## Crystals of four elements: minimum optical phonon frequency and shear modulus from calculation

Using MACE-MPA-0 as implemented in MACE, we computed the minimum optical phonon frequency and shear modulus of 7 crystals of four elements, and the table shows them side by side.

| crystal | structure | min. optical phonon at Γ (cm⁻¹) | shear modulus (GPa) |
|---|---|---|---|
| Al3In2Sb4As | R3m | 27.9 | 21.02 |
| SrZr2SnO6 | Pmm2 | 54.6 | 50.42 |
| HfTiNi2Si4 | Pm | 55.8 | 58.71 |
| Mn4AlGaC2 | P-6m2 | 73.0 | 83.75 |
| LaTiRu2O6 | R3 | 94.5 | 34.52 |
| TaNbCo5Ru | Pmm2 | 104.8 | 105.24 |
| W2MoSi5Ge | Cm | 134.5 | 182.34 |

In most rows, minimum optical phonon frequency and shear modulus move together: a higher minimum optical phonon frequency usually comes with a higher shear modulus. The rule does not hold for every pair. LaTiRu2O6 has a higher minimum optical phonon frequency than HfTiNi2Si4 (94.5 cm⁻¹ against 55.8 cm⁻¹), yet a lower shear modulus (34.52 GPa against 58.71 GPa).